Computed distance to the site's neighbours and change in volume per atom for point defects in crystals that contain tin

Each of the 17 point defects in crystals that contain tin below appears with its distance to the site's neighbours and change in volume per atom. The values come from calculations with MACE-MPA-0 in MACE.

| crystal | crystal structure | defect | mean distance to neighbours (Å) | change in volume (%) |
|---|---|---|---|---|
| CuAg5Sn2 | Pm | 12.5% Cd | 2.970 | -0.5 |
| MgCu4Sn | F-43m | Li-doped, cell of 24 atoms | 2.959 | -0.7 |
| InAuPd2Sn | P3m1 | Cd-doped, cell of 30 atoms | 2.959 | 1.8 |
| Ti3Sn | P6_3/mmc | Cd-doped, cell of 24 atoms | 2.947 | -0.2 |
| Ba3ZrSn2O9 | P4/mmm | La-doped, cell of 30 atoms | 2.904 | -0.8 |
| ZnSnAs2 | I-42d | Bi-doped, cell of 32 atoms | 2.792 | 1.0 |
| GeSn | I-4m2 | 12.5% As, +1.5% biaxial strain in the (001) plane | 2.714 | 0.2 |
| Sn | P6_3/mmc | 12.5% P | 2.693 | -5.0 |
| Cu2ZnSnSe4 | I-4 | As-doped, cell of 32 atoms | 2.674 | 3.4 |
| Si2GeSn | P-4m2 | Sb-doped, +2% biaxial strain in the (001) plane, cell of 32 atoms | 2.642 | -0.1 |
| Si5Ge6Sn | C2 | Sb-doped, cell of 48 atoms | 2.638 | -0.2 |
| ZnIn2SnAs4 | I-42m | Ge-doped, cell of 32 atoms | 2.591 | 0.1 |
| Ge4Sn | Imm2 | 6.25% As | 2.524 | 0.3 |
| Si5Sn3 | P3m1 | 5% P | 2.516 | -0.3 |
| GeSnO4 | P2_1/c | 25% In | 2.139 | 0.3 |
| Si2GeSn3N8 | Pm | Nb-doped, cell of 28 atoms | 1.992 | -0.6 |
| Si3SnO8 | Immm | Ga-doped, cell of 48 atoms | 1.976 | 1.2 |

In this set, the distance to the site's neighbours does not follow the change in volume per atom in any recognizable way. Averaged over the 3 crystals that contain zinc, the change in volume per atom comes to 1.5 %, compared with -0.3 % for the rest.